# Table of longitudinal speed of sound, shear modulus, Poisson's ratio and volume per atom: crystals that contain germanium

Listed here are the longitudinal speed of sound, shear modulus, Poisson's ratio and volume per atom of 10 crystals that contain germanium, as obtained from PET-OMat-S calculations run in UPET.

```json
[
  {"crystal": "Pt4GeS5", "structure": "R-3m", "longitudinal speed of sound (km/s)": 3.897, "shear modulus (GPa)": 30, "Poisson's ratio": 0.377, "volume per atom (Å³)": 16.555},
  {"crystal": "VWGe4", "structure": "Pmc2_1", "longitudinal speed of sound (km/s)": 5.434, "shear modulus (GPa)": 95, "Poisson's ratio": 0.228, "volume per atom (Å³)": 15.828},
  {"crystal": "HfTiSi3Ge", "structure": "C2", "longitudinal speed of sound (km/s)": 6.016, "shear modulus (GPa)": 88, "Poisson's ratio": 0.218, "volume per atom (Å³)": 15.719},
  {"crystal": "NiPtIr2Ge4", "structure": "Pm", "longitudinal speed of sound (km/s)": 4.440, "shear modulus (GPa)": 67, "Poisson's ratio": 0.308, "volume per atom (Å³)": 15.673},
  {"crystal": "VGaGeC", "structure": "P3m1", "longitudinal speed of sound (km/s)": 4.896, "shear modulus (GPa)": 24, "Poisson's ratio": 0.385, "volume per atom (Å³)": 15.543},
  {"crystal": "Si2GeSnC2", "structure": "Imm2", "longitudinal speed of sound (km/s)": 6.000, "shear modulus (GPa)": 62, "Poisson's ratio": 0.226, "volume per atom (Å³)": 15.407},
  {"crystal": "TmFe2SiGe", "structure": "I4mm", "longitudinal speed of sound (km/s)": 5.137, "shear modulus (GPa)": 66, "Poisson's ratio": 0.287, "volume per atom (Å³)": 15.178},
  {"crystal": "WSiGe", "structure": "Cm", "longitudinal speed of sound (km/s)": 5.853, "shear modulus (GPa)": 136, "Poisson's ratio": 0.206, "volume per atom (Å³)": 14.542},
  {"crystal": "NiRuGe2", "structure": "P2_1", "longitudinal speed of sound (km/s)": 5.050, "shear modulus (GPa)": 62, "Poisson's ratio": 0.324, "volume per atom (Å³)": 13.762},
  {"crystal": "Ni4SiGeO8", "structure": "F-43m", "longitudinal speed of sound (km/s)": 7.375, "shear modulus (GPa)": 89, "Poisson's ratio": 0.289, "volume per atom (Å³)": 9.911}
]
```

If one sorts the crystals by shear modulus, the Poisson's ratio mostly moves the other way: a higher shear modulus tends to come with a lower Poisson's ratio. The tendency does not hold for Ni4SiGeO8 and Si2GeSnC2. With 89 GPa against 62 GPa, Ni4SiGeO8 has the higher shear modulus, but with 0.289 against 0.226, its Poisson's ratio is higher. No crystal in the table exceeds the shear modulus of WSiGe, which is 136 GPa, and none falls below that of VGaGeC, which is 24 GPa.